Calculated Debye temperature, entropy at 298 K and density of crystals of three elements

Here you will find 18 crystals of three elements with their Debye temperature, entropy at 298 K and density, each value calculated using PET-OMAD-S as implemented in UPET 0.3.1.

```
crystal   structure  elastic Debye temperature (K)  entropy at 298 K (J/(K·mol of atoms))  density (g/cm³)
SiSn3O8        Immm                         564.21                                     16             6.41
Sc3SnC        Pm-3m                         514.92                                     25             4.91
CaBe2As2      P-3m1                         439.38                                     24             4.00
Al3BAs4         R3m                         386.60                                     26             3.94
Li2AlPd       F-43m                         363.86                                     25             4.45
Y4As3P        Pm-3m                         348.97                                     33             5.43
ZnBeSe2       P-4m2                         342.10                                     29             4.94
GaInP2        P-4m2                         324.62                                     30             4.51
ZrAlCu2     Heusler                         323.51                                     34             6.94
Li2GaIr       F-43m                         299.78                                     27             8.85
Zn4Se3S       P-43m                         285.98                                     35             5.11
KZnAs      P6_3/mmc                         273.41                                     41             3.85
KBiS2          R-3m                         247.47                                     38             4.88
NaInSi       P4/nmm                         218.16                                     39             3.76
Y3Mg2Tl       P-3m1                         215.12                                     41             5.49
SrPb3Se4      Pm-3m                         190.77                                     50             7.39
ZnCd2Te3      I-4m2                         178.09                                     45             5.80
CsAu3Se2      P-3m1                          87.19                                     53             8.18
```

The Debye temperature spans a range from 87.19 K for CsAu3Se2 up to 564.21 K for SiSn3O8, which mark the lowest and highest values in the set. Looking down the table, you will see that a lower Debye temperature mostly comes with a higher entropy at 298 K, although not in every case. Compare Y4As3P with Li2GaIr. The entropy at 298 K is 33 J/(K·mol of atoms) for Y4As3P and 27 J/(K·mol of atoms) for Li2GaIr, so Y4As3P has the higher entropy at 298 K. Even so, its Debye temperature is higher: 348.97 K against 299.78 K. The 4 crystals that contain selenium have a mean Debye temperature of 226.51 K. The others average 335.58 K.